Density and mean nearest-neighbour distance of crystals that contain mercury

The following data cover 12 crystals that contain mercury. For each crystal they give the density and mean nearest-neighbour distance, calculated with PET-OMat-S in UPET.

| crystal | structure | density (g/cm³) | mean nearest-neighbour distance (Å) |
|---|---|---|---|
| Ac4LiHgGe2 | R-3m | 8.4 | 3.383 |
| HgPb3S4 | R-3m | 7.7 | 2.931 |
| Cd3HgSe4 | R-3m | 7.4 | 2.872 |
| Ca3Hg3As2P | P-6 | 6.9 | 2.933 |
| HgCN2 | R-3m | 6.8 | 1.547 |
| CdHgTeSe | Pmm2 | 6.4 | 2.757 |
| HgCdSe2 | Pmn2_1 | 6.4 | 2.696 |
| Hg3Pb2S5 | I-4m2 | 6.4 | 2.685 |
| CsHgF3 | cubic perovskite | 6.4 | 2.530 |
| CdHgTeS | P3m1 | 6.2 | 2.654 |
| Cd3HgSeS3 | P3m1 | 5.4 | 2.590 |
| Zn2CdHgS4 | P1 | 5.1 | 2.414 |

Crystals with a higher density tend to have a larger mean nearest-neighbour distance. One exception concerns HgCN2 and CdHgTeS. Of the two, HgCN2 has the higher density, at 6.8 g/cm³ compared with 6.2 g/cm³. Its mean nearest-neighbour distance of 1.547 Å is nevertheless smaller than the 2.654 Å found for CdHgTeS.